Calculated maximum gap near the Fermi level and maximum shift of a host atom for point defects in crystals that contain indium

11 point defects in crystals that contain indium were calculated with PBEsol in the unnamed code. The table gives their maximum gap near the Fermi level and maximum shift of a host atom.

```
crystal     crystal structure                                                              defect  max. gap near the Fermi level (eV)  max. shift of a host atom (Å)
InAgS2                   Fdd2  S vacancy, −1% biaxial strain in the (110) plane, cell of 31 atoms                               0.685                          0.895
In2SbP                  P-4m2                                        Sb vacancy, cell of 31 atoms                               0.245                          0.670
InAlSb2                   R3m                Sb vacancy (next to 1 Al and 3 In), cell of 27 atoms                               0.499                          0.667
Al3Ga2InN6                 Cm                                    O interstitial, cell of 37 atoms                               1.974                          0.665
ScGa2InO6                  R3                                   Ga interstitial, cell of 41 atoms                               1.922                          0.424
GaInCu2O4               P-3m1                                        Ga vacancy, cell of 31 atoms                               0.289                          0.231
AlIn2As2P                Imm2                                   Al interstitial, cell of 31 atoms                               0.249                          0.181
Sc2AlIn2N5                R3m                          In vacancy (site 2 of 2), cell of 39 atoms                               1.855                          0.141
Sc3Ga2InN6                 Cm                   Sc-on-Ga antisite (site 1 of 2), cell of 24 atoms                               1.142                          0.087
Al2InAs2P                P3m1                   P-on-As antisite (next to 4 Al), cell of 54 atoms                               1.380                          0.065
In5AgSe4S4              P-42m                                  S-on-Se antisite, cell of 28 atoms                               0.221                          0.063
```

The maximum shift of a host atom is largest for the S vacancy in InAgS2 at 0.895 Å and smallest for the S-on-Se antisite in In5AgSe4S4 at 0.063 Å. The maximum shift of a host atom and the maximum gap near the Fermi level do not follow each other in any clear way here. The maximum shift of a host atom barely differs between the Sb vacancy in In2SbP (0.670 Å) and the O interstitial in Al3Ga2InN6 (0.665 Å). The maximum gap near the Fermi level does: 0.245 eV against 1.974 eV.